## Table of band gaps for crystals that contain sulfur

The table below lists the band gaps of 11 crystals that contain sulfur, calculated with r2SCAN in Quantum ESPRESSO. The geometries used here come from an earlier relaxation with PBEsol. The column with the mean atomic mass needs no calculation, since the formula fixes it.

```
crystal    structure  mean atomic mass (u)  band gap (eV)
MgS2            R-3m                  29.5            1.3
TiS        NiAs type                  40.0            0.0
NiS        NiAs type                  45.4            0.0
LiS3I           P6_3                  46.0            2.0
ZrMoS5          I4mm                  49.6            0.0
RbNbS3          Amm2                  54.9            0.2
ZrMoCS         P-6m2                  57.8            0.0
AlW2Mo2S8       Imm2                  64.8            0.0
MgHgS2         P-4m2                  72.3            1.4
Ta2S5           Pbam                  74.6            0.6
Hf2SN2      P6_3/mmc                  83.4            1.0
```

For these crystals, knowing the mean atomic mass tells you little about the band gap. Splitting the table helps here: 3 crystals contain molybdenum, with a mean band gap of 0.0 eV, while the other crystals average 0.8 eV.